# Computed defect formation energy and maximum shift of a host atom for a set of oxygen interstitials

Using VASP 6.6.1 at the PBEsol level, the defect formation energy and maximum shift of a host atom were computed for 14 oxygen interstitials, and the table below reports them.

```
crystal,crystal structure,defect,defect formation energy (eV),max. shift of a host atom (Å)
Sc3AlN4,Pm-3m,"O interstitial, cell of 33 atoms",0.96,0.53
HfNbC2,R-3m,"O interstitial, cell of 29 atoms",1.22,0.22
MgAlInO4,Imma,"O interstitial, cell of 29 atoms",1.05,0.82
TiNbPb2O6,P4/mmm,"O interstitial, cell of 31 atoms",-1.85,1.06
ScTaInC,P-6m2,"O interstitial, cell of 33 atoms",-3.74,0.41
WSiGe,P4/nmm,"O interstitial, cell of 25 atoms",4.35,0.22
TiTaWN3,P3m1,"O interstitial, cell of 25 atoms",3.36,0.65
W3MoSi8,Cmmm,"O interstitial, cell of 25 atoms",1.24,0.21
MgGeN2,P3m1,"O interstitial, +2% biaxial strain in the (0001) plane, cell of 37 atoms",-0.48,0.62
ZnAl2S4,spinel,"O interstitial, cell of 29 atoms",-0.70,0.71
BeO,wurtzite,"O interstitial, cell of 37 atoms",9.38,0.68
Hf5CN4,R-3m,"O interstitial, cell of 31 atoms",-0.52,0.31
MgZn2O3,Cmc2_1,"O interstitial, cell of 25 atoms",1.49,1.02
HfW2,cubic Laves,"O interstitial, cell of 25 atoms",-2.21,0.17
```

In this table, maximum shift of a host atom and defect formation energy show no clear relation to each other. A mean maximum shift of a host atom of 0.90 Å is found for the 4 crystals that contain oxygen, and one of 0.41 Å for the remaining crystals. The workflow considers neutral defects only, with energies for atoms taken from or given to the pure elements.